**Worked example with point defects in crystals that contain silicon and their change in volume per atom, maximum gap near the Fermi level and distance to the site's neighbours**

For this exercise we took 18 point defects in crystals that contain silicon and calculated their change in volume per atom, maximum gap near the Fermi level and distance to the site's neighbours with r2SCAN, using the unnamed plane-wave code. The results are in the table.

| crystal | crystal structure | defect | change in volume (%) | max. gap near the Fermi level (eV) | mean distance to neighbours (Å) |
|---|---|---|---|---|---|
| MgSiN2 | Pna2_1 | Se-doped, cell of 32 atoms | 5.472 | 2.901 | 2.3120 |
| Ca3SiO | Imma | P-doped, cell of 40 atoms | -0.632 | 0.402 | 3.3414 |
| ZnAg2SiO4 | Pc | In-doped, cell of 32 atoms | 2.842 | 0.820 | 2.0595 |
| SrSiO3 | C2/c | S-doped, cell of 30 atoms | 4.934 | 4.729 | 2.0371 |
| MgGa2SiN4 | I-42m | Cd-doped, cell of 40 atoms | 1.941 | 2.853 | 2.1758 |
| Si3N4 | P6_3/m | 8.33% Pb | 5.354 | 2.980 | 2.0450 |
| Y2Si2O7 | P2_1/m | Bi-doped, cell of 44 atoms | 1.908 | 3.643 | 2.0895 |
| Si | Cmcm | S-doped, cell of 60 atoms | 0.059 | 0.298 | 2.4545 |
| ZrHfSi2O8 | I-4m2 | Ge-doped, cell of 48 atoms | 0.948 | 5.291 | 1.7308 |
| Mg2Si | antifluorite | Ag-doped, cell of 48 atoms | -0.394 | 0.473 | 2.7691 |
| SiC | R3m | 14.3% Bi | 17.023 | 0.504 | 2.4256 |
| Si3Ge5Sn2 | C2 | Ga-doped, cell of 30 atoms | 0.564 | 0.678 | 2.4497 |
| Si4Ge5Sn | I-4m2 | B-doped, cell of 30 atoms | -2.699 | 0.280 | 2.1426 |
| Si4GeSn | P3m1 | Al-doped, cell of 24 atoms | 0.830 | 0.450 | 2.4490 |
| Si2GeN4 | Imma | O-doped, cell of 28 atoms | 1.065 | 2.340 | 2.0189 |
| SiO2 | Ibam | 4.17% Se | 7.408 | 4.696 | 2.2152 |
| SnSiO4 | Cmmm | 3.12% N | 0.466 | 2.191 | 2.0593 |
| Ag2HgSiTe2Se2 | C2 | Zn-doped, cell of 32 atoms | -1.260 | 0.468 | 2.6446 |

Next we compared the change in volume per atom with the maximum gap near the Fermi level. Crystals with a larger change in volume per atom mostly had a larger maximum gap near the Fermi level as well, though not in every case. The trend breaks for SiC with 14.3% Bi and Ge-doped ZrHfSi2O8. Although the change in volume per atom of SiC with 14.3% Bi is larger (17.023 %, compared with 0.948 % for Ge-doped ZrHfSi2O8), the maximum gap near the Fermi level of SiC with 14.3% Bi is smaller (0.504 eV, compared with 5.291 eV).